## Computed elastic constant C12 and band gap for crystals that contain indium

This table gives calculated values, not measured ones: the elastic constant C12 and band gap of 9 crystals that contain indium, obtained with PBEsol in VASP 6.6.1.

```
crystal    structure  C12 (GPa)  band gap (eV)
AlGa2InO6      P-3m1      188.4          2.151
AlInO3           R3c      155.3          2.404
ScAl2InN4      P-42m      140.6          2.311
HfInAg2      Heusler      120.2          0.000
In4AsN3        P-43m       88.2          0.000
ScInN2        P4/nmm       81.0          0.398
In4SbP3        I-42m       46.5          0.170
In3SbPN         P3m1       44.6          0.000
In5SbP4        I-4m2       30.0          0.000
```

The table shows a tendency for the band gap to increase along with the elastic constant C12. The tendency does not hold between HfInAg2 and In4SbP3: the elastic constant C12 is 120.2 GPa for HfInAg2 and 46.5 GPa for In4SbP3, but the band gap is 0.000 eV for HfInAg2 and 0.170 eV for In4SbP3, so HfInAg2 has the smaller band gap.

Of all entries, AlGa2InO6 reaches the highest elastic constant C12 (188.4 GPa), while In5SbP4 shows the lowest (30.0 GPa). The 3 crystals that contain aluminium have a mean elastic constant C12 of 161.4 GPa, the others a mean of 68.4 GPa.